For 6 crystals with the zinc-blende structure, the table lists the density of states near the Fermi level, lattice parameter a and maximum zone-centre phonon frequency without LO shift as computed with LDA. I ran all calculations in VASP.

| crystal | DOS within 0.2 eV of the Fermi level (states/eV per atom) | a (Å) | max. phonon at Γ, no LO shift (cm⁻¹) |
|---|---|---|---|
| GaBi | 0.101 | 6.27 | 185.06 |
| GePb | 0.166 | 6.26 | 185.50 |
| TaGe | 0.820 | 5.74 | 249.23 |
| FeAs | 0.816 | 5.13 | 344.87 |
| TaC | 0.367 | 4.77 | 661.55 |
| FeN | 0.642 | 4.16 | 680.14 |

The order by maximum zone-centre phonon frequency without LO shift is the exact inverse of the order by lattice parameter a for every crystal in the table.